**Calculated mean nearest-neighbour distance and work function for films with (010) faces**

The following table holds calculated values of the mean nearest-neighbour distance and work function for 9 films with (010) faces. The calculations were done with PBE+D3(BJ) in CP2K.

```
crystal           crystal structure                    film  mean nearest-neighbour distance (Å)  work function (eV)
Ba6SiGe3Pb2(010)                  –  8 Å, Pb at the surface                                 3.04                3.03
Ba2SiGe(010)                      –  8 Å, Si at the surface                                 2.96                3.05
Ba6SiGe3As2(010)                  –  8 Å, As at the surface                                 2.99                3.13
Ba6SiGe3Sb2(010)                  –  8 Å, Sb at the surface                                 3.03                3.15
Te(010)                       Pm-3m                   9.1 Å                                 3.13                3.84
CuSn4(010)                     Ccce                   6.0 Å                                 2.75                3.86
Al3Ag(010)                     C2/m                   7.4 Å                                 2.75                4.22
GaIn2Sb2P(010)                 Imm2                  13.3 Å                                 2.59                4.32
SiGeC(010)                     Imm2                   6.8 Å                                 2.01                4.81
```

Where the work function is larger, the mean nearest-neighbour distance is mostly smaller. Against this tendency, Te(010) has a larger work function than Ba2SiGe(010) (3.84 eV against 3.05 eV) and still a larger mean nearest-neighbour distance (3.13 Å against 2.96 Å). Of all crystals listed, Te(010) has the largest mean nearest-neighbour distance, at 3.13 Å, and SiGeC(010) the smallest, at 2.01 Å.